**Mean nearest-neighbour distance, electron affinity, band gap and ionisation energy calculated for films with (11-20) faces**

All values of mean nearest-neighbour distance, electron affinity, band gap and ionisation energy in this table come from PBEsol calculations performed with the unnamed plane-wave code on 13 films with (11-20) faces.

<table>
<tr><th>crystal</th><th>crystal structure</th><th>film</th><th>mean nearest-neighbour distance (Å)</th><th>electron affinity (eV)</th><th>band gap (eV)</th><th>ionisation energy (eV)</th></tr>
<tr><td>Al2O3(11-20)</td><td>R3m</td><td>9.0 Å</td><td>1.7998</td><td>3.37</td><td>3.36</td><td>6.7</td></tr>
<tr><td>Zn4CdTeSe4(11-20)</td><td>R3m</td><td>4.1 Å</td><td>2.4097</td><td>3.41</td><td>2.32</td><td>5.7</td></tr>
<tr><td>Zn4SeS3(11-20)</td><td>P3m1</td><td>7.7 Å</td><td>2.2800</td><td>3.54</td><td>2.54</td><td>6.1</td></tr>
<tr><td>AlIn4Sb2P3(11-20)</td><td>R3m</td><td>4.3 Å</td><td>2.4996</td><td>3.67</td><td>1.58</td><td>5.2</td></tr>
<tr><td>Mg2Zn2Se3O(11-20)</td><td>–</td><td>8 Å, O at the surface</td><td>2.1771</td><td>3.72</td><td>1.70</td><td>5.4</td></tr>
<tr><td>GaInP2(11-20)</td><td>P3m1</td><td>4.0 Å</td><td>2.3395</td><td>3.85</td><td>1.85</td><td>5.7</td></tr>
<tr><td>MgHgTe2(11-20)</td><td>R3m</td><td>6.9 Å</td><td>2.7562</td><td>3.96</td><td>1.30</td><td>5.3</td></tr>
<tr><td>GaHgSbTe(11-20)</td><td>R3m</td><td>8.9 Å</td><td>2.6581</td><td>4.07</td><td>0.74</td><td>4.8</td></tr>
<tr><td>Ge3TeSeS(11-20)</td><td>P3m1</td><td>7.9 Å</td><td>2.5382</td><td>4.11</td><td>0.78</td><td>4.9</td></tr>
<tr><td>RbSbF6(11-20)</td><td>R-3</td><td>11.6 Å</td><td>2.0320</td><td>4.51</td><td>5.13</td><td>9.6</td></tr>
<tr><td>Hg2TeSe(11-20)</td><td>P3m1</td><td>11.2 Å</td><td>2.6587</td><td>4.63</td><td>0.49</td><td>5.1</td></tr>
<tr><td>GaInAs2(11-20)</td><td>R3m</td><td>6.2 Å</td><td>2.4908</td><td>4.70</td><td>0.28</td><td>5.0</td></tr>
<tr><td>AlGa4P5(11-20)</td><td>R3m</td><td>5.8 Å</td><td>2.3369</td><td>5.14</td><td>0.33</td><td>5.5</td></tr>
</table>

In most cases, a higher ionisation energy goes together with a larger band gap. An exception is AlGa4P5(11-20): its ionisation energy (5.5 eV) is higher than that of AlIn4Sb2P3(11-20) (5.2 eV), yet its band gap, 0.33 eV, is smaller than that of AlIn4Sb2P3(11-20) (1.58 eV). At the upper end of the range of ionisation energy lies RbSbF6(11-20) with 9.6 eV, and at the lower end GaHgSbTe(11-20) with 4.8 eV.